For 8 crystals that contain sodium, volume per atom and maximum atomic spin moment were calculated with PBE, using GPAW. The results are collected below.

\begin{tabular}{lrr}
\hline
crystal & volume per atom (Å³) & max. spin moment of an atom (μB) \\
\hline
Na2TiNiO4 (P2/m) & 10.725 & 1.55 \\
NaMn2InSe4 (I-42m) & 27.697 & 4.04 \\
Na2CrO2 (Immm) & 13.884 & 2.88 \\
Na6MnCl8 (Fm-3m) & 24.059 & 4.35 \\
NaCrO2 (R-3m) & 10.533 & 2.72 \\
Rb2NaFeF6 (Fm-3m) & 16.060 & 4.13 \\
Na2CuF4 (P2\_1/c) & 12.954 & 0.71 \\
NaNiO2 (C2/m) & 10.239 & 0.74 \\
\hline
\end{tabular}

The volume per atom ranges from 10.239 Å³ for NaNiO2 to 27.697 Å³ for NaMn2InSe4. Maximum atomic spin moment and volume per atom mostly change together, with larger maximum atomic spin moments going along with larger volumes per atom. The trend does not always hold. NaCrO2 has a larger maximum atomic spin moment than Na2CuF4 (2.72 μB against 0.71 μB), yet its volume per atom is smaller: 10.533 Å³ compared with 12.954 Å³. A mean volume per atom of 11.345 Å³ holds for the 4 crystals that contain oxygen. The rest average 20.192 Å³. The calculations say nothing about whether all of these crystals can be prepared. A number of them are purely hypothetical so far.